Consider the following 10 point defects in crystals that contain ruthenium. Their density of states near the Fermi level and distance to the site's neighbours were calculated using VASP at the PBE level, and the results are given in the table.

```json
[
  {"crystal": "IrRu3O8", "crystal structure": "Pmmm", "defect": "Cr-doped, cell of 24 atoms", "DOS within 0.4 eV of the Fermi level (states/eV per atom)": 0.7, "mean distance to neighbours (Å)": 1.954},
  {"crystal": "TiRuO4", "crystal structure": "P-42_1m", "defect": "12.5% N", "DOS within 0.4 eV of the Fermi level (states/eV per atom)": 0.5, "mean distance to neighbours (Å)": 2.078},
  {"crystal": "RhRuO4", "crystal structure": "P2_1/c", "defect": "12.5% As", "DOS within 0.4 eV of the Fermi level (states/eV per atom)": 0.5, "mean distance to neighbours (Å)": 2.162},
  {"crystal": "RuBiO3", "crystal structure": "R3c", "defect": "8.33% P", "DOS within 0.4 eV of the Fermi level (states/eV per atom)": 0.6, "mean distance to neighbours (Å)": 2.198},
  {"crystal": "LiCrRu2", "crystal structure": "Heusler", "defect": "Ni-doped, cell of 32 atoms", "DOS within 0.4 eV of the Fermi level (states/eV per atom)": 0.8, "mean distance to neighbours (Å)": 2.511},
  {"crystal": "LaRu3Si2", "crystal structure": "P6/mmm", "defect": "25% Ga", "DOS within 0.4 eV of the Fermi level (states/eV per atom)": 0.9, "mean distance to neighbours (Å)": 2.530},
  {"crystal": "Co3Rh2Ru", "crystal structure": "P3m1", "defect": "16.7% Ni", "DOS within 0.4 eV of the Fermi level (states/eV per atom)": 1.2, "mean distance to neighbours (Å)": 2.593},
  {"crystal": "Al4CuRu", "crystal structure": "R-3m", "defect": "25% Zn", "DOS within 0.4 eV of the Fermi level (states/eV per atom)": 0.4, "mean distance to neighbours (Å)": 2.617},
  {"crystal": "Al4NiCu2Ru", "crystal structure": "Cmmm", "defect": "25% Pd", "DOS within 0.4 eV of the Fermi level (states/eV per atom)": 0.4, "mean distance to neighbours (Å)": 2.759},
  {"crystal": "Pt3Ru5", "crystal structure": "Pmm2", "defect": "16.7% Au", "DOS within 0.4 eV of the Fermi level (states/eV per atom)": 1.2, "mean distance to neighbours (Å)": 2.787}
]
```

Of all the crystals listed, Pt3Ru5 with 16.7% Au has the largest distance to the site's neighbours (2.787 Å) and Cr-doped IrRu3O8 the smallest (1.954 Å). Knowing the density of states near the Fermi level of a crystal in this table tells us little about its distance to the site's neighbours. The 4 crystals that contain oxygen have a mean distance to the site's neighbours of 2.098 Å, while the others average 2.633 Å.